**Maximum atomic spin moment and bulk modulus in crystals that contain rhodium**

The table below lists the maximum atomic spin moment and bulk modulus of 7 crystals that contain rhodium, all calculated with PBEsol in VASP.

```
crystal      structure  max. spin moment of an atom (μB)  bulk modulus (GPa)
MnRh         CsCl type                               3.4                 207
Al3CoNiRh         P4mm                               0.4                 190
BaRh2      cubic Laves                               0.0                 115
FeRh         CsCl type                               3.1                 228
CoRh2         fluorite                               1.8                 183
Zn2RhRu        Heusler                               0.5                 204
TiMnRh2        Heusler                               3.7                 207
```

Crystals with a higher bulk modulus tend to have a larger maximum atomic spin moment as well. One exception is FeRh. Its bulk modulus of 228 GPa is higher than the 207 GPa of TiMnRh2, but its maximum atomic spin moment, at 3.1 μB, is smaller than that of TiMnRh2, at 3.7 μB. The highest bulk modulus belongs to FeRh (228 GPa), while BaRh2 has the lowest (115 GPa).